We calculated the minimum direct gap and surface energy of 12 films with (11-20) faces that contain nitrogen with PBE, using VASP, and the results are collected in the table.

```
crystal          crystal structure   film  minimum direct gap (eV)  surface energy (J/m²)
In4P3N(11-20)                  R3m  6.1 Å                    0.698                   0.56
CdGeN2(11-20)                  R3m  8.4 Å                    0.321                   0.53
MgSiN2(11-20)                  R3m  9.3 Å                    1.538                   0.87
GaInN2(11-20)                 P3m1  8.5 Å                    0.657                   1.19
CaHfPN(11-20)                  R3m  7.0 Å                    1.042                   0.91
In4AsP2N(11-20)                R3m  8.2 Å                    0.734                   0.38
YAl3N4(11-20)                 P3m1  8.2 Å                    2.121                   1.07
MgSnN2(11-20)                 P3m1  8.6 Å                    0.204                   1.27
AlBN2(11-20)                  P3m1  7.1 Å                    2.070                   0.75
GaAl3N4(11-20)                R-3m  7.3 Å                    0.203                   2.71
Al2InP2N(11-20)               P3m1  5.6 Å                    0.720                   0.44
AlBPN(11-20)                  P3m1  4.8 Å                    1.613                   1.32
```

In this set, the surface energy does not follow the minimum direct gap in any recognisable way. With minimum direct gaps of 0.204 eV and 0.203 eV, MgSnN2(11-20) and GaAl3N4(11-20) are nearly level, whereas their surface energies of 1.27 J/m² and 2.71 J/m² are not. Of all the crystals listed, GaAl3N4(11-20) has the highest surface energy (2.71 J/m²) and In4AsP2N(11-20) the lowest (0.38 J/m²).